The electron affinity and ionisation energy of 11 films with (110) faces that contain nitrogen were calculated with r2SCAN in VASP, and the results are collected in the following table. Before these calculations, the structures were relaxed with PBE, a different method.

| crystal | crystal structure | film | electron affinity (eV) | ionisation energy (eV) |
|---|---|---|---|---|
| BN(110) | zinc blende | 12.8 Å | 3.8 | 6.93 |
| GaN(110) | zinc blende | 11.3 Å | 4.2 | 5.98 |
| Ge6P2N4O3(110) | – | 9 Å, P at the surface | 5.0 | 5.74 |
| GaInN2(110) | I-42d | 6.8 Å | 4.5 | 5.59 |
| FeN(110) | zinc blende | 6.0 Å | 5.1 | 5.28 |
| MgSiN2(110) | I-42d | 4.9 Å | 2.8 | 5.22 |
| Sc3In2N5(110) | I4/mmm | 4.6 Å | 3.4 | 4.18 |
| ScAlN2(110) | P4/mmm | 4.3 Å | 2.2 | 3.67 |
| BaCaMg4N4(110) | – | 11 Å, Ca at the surface | 3.2 | 3.38 |
| ScN(110) | rock salt | 8.0 Å | 3.1 | 3.17 |
| Al2B5N7(110) | – | 9 Å, Al at the surface | 2.4 | 2.92 |

The electron affinity ranges from 2.2 eV for ScAlN2(110) up to 5.1 eV for FeN(110). The electron affinity and the ionisation energy tend to rise together: where the electron affinity is larger, the ionisation energy is usually higher too. A case that runs against it is FeN(110), whose electron affinity of 5.1 eV exceeds the 3.8 eV of BN(110), while its ionisation energy of 5.28 eV is lower than the value for BN(110), 6.93 eV.